We ran PBEsol calculations in VASP on 12 films that contain phosphorus, and the table shows the resulting band gap and ionisation energy.

```
crystal,crystal structure,film,band gap (eV),ionisation energy (eV)
Al2AsP(11-20),R3m,17.7 Å,0.899,5.47
AlGa2In3As3P3(010),Cm,18.3 Å,0.761,4.86
Al2In3P5(100),I-4m2,8.1 Å,1.145,5.32
Ga2AsP(110),I-42d,5.9 Å,0.204,5.18
Al2Ga4SbAsP4(11-20),–,"8 Å, As at the surface",0.924,5.18
Al2Ga3P4N(11-20),R3m,7.5 Å,1.464,5.61
Ga2In2BiP3(010),Cm,8.2 Å,0.934,4.77
Ta3P3S2O13(100),–,"10 Å, S at the surface",1.432,6.24
GaIn4As4P(010),Imm2,8.4 Å,0.762,4.89
Zn7Al7Sb2P5S7(11-20),–,"13 Å, Sb at the surface",1.465,5.49
AlIn2P3(010),Imm2,12.2 Å,1.222,5.29
CaZn2P2(10-11),P-3m1,12.3 Å,0.863,4.80
```

The ionisation energy ranges from 4.77 eV for Ga2In2BiP3(010) up to 6.24 eV for Ta3P3S2O13(100). There is a general tendency for the band gap to be larger in crystals whose ionisation energy is higher, with some exceptions. Ga2AsP(110) and Ga2In2BiP3(010) break the pattern: Ga2AsP(110) has the higher ionisation energy of the two (5.18 eV versus 4.77 eV), and still its band gap (0.204 eV) is smaller than that of Ga2In2BiP3(010) (0.934 eV). For the 5 crystals that contain indium, the ionisation energy averages 5.03 eV, whereas the other crystals come to 5.42 eV on average. Al2AsP(11-20) and Zn7Al7Sb2P5S7(11-20) match closely in ionisation energy (5.47 eV versus 5.49 eV) but are well apart in band gap, where Al2AsP(11-20) has 0.899 eV and Zn7Al7Sb2P5S7(11-20) has 1.465 eV.